# Maximum shift of a host atom and defect formation energy across point defects in crystals that contain tellurium

Here we have 8 point defects in crystals that contain tellurium, and the table gives their maximum shift of a host atom and defect formation energy as we calculate them with PBE in Quantum ESPRESSO 7.5.

```
crystal	crystal structure	defect	max. shift of a host atom (Å)	defect formation energy (eV)
ZnCd4TeSe4	R3m	Se vacancy (site 4 of 4), cell of 29 atoms	0.75	2.78
Cd3TeSeS	P3m1	Cd vacancy (next to 1 S and 3 Te), cell of 23 atoms	0.33	2.29
Zn4CdTeS4	R3m	Cu interstitial, cell of 31 atoms	0.19	2.08
HgCdTe2	P-4m2	Te-on-Hg antisite, cell of 32 atoms	0.31	1.42
GeBi2Te4	–	Te vacancy (3-fold site), sheet, cell of 27 atoms	0.14	1.38
Cr2TeSe	P-3m1	Te-on-Se antisite, cell of 32 atoms	0.10	0.53
Zn3Te2Se	Cmc2_1	Te-on-Se antisite, cell of 24 atoms	0.15	0.51
AgAuTe4	P2/c	Ag-on-Au antisite, cell of 24 atoms	0.05	0.31
```

If we compare any two crystals, the one with the larger maximum shift of a host atom most often has the higher defect formation energy as well. One exception shows up with the Te-on-Hg antisite in HgCdTe2 and the Cu interstitial in Zn4CdTeS4: the Te-on-Hg antisite in HgCdTe2 has the larger maximum shift of a host atom (0.31 Å against 0.19 Å), and still its defect formation energy is lower, 1.42 eV against 2.08 eV. The maximum shift of a host atom runs from 0.05 Å for the Ag-on-Au antisite in AgAuTe4 up to 0.75 Å for the Se vacancy in ZnCd4TeSe4.

We treat all defects as neutral, and we take their energies for atoms exchanged with the pure elements.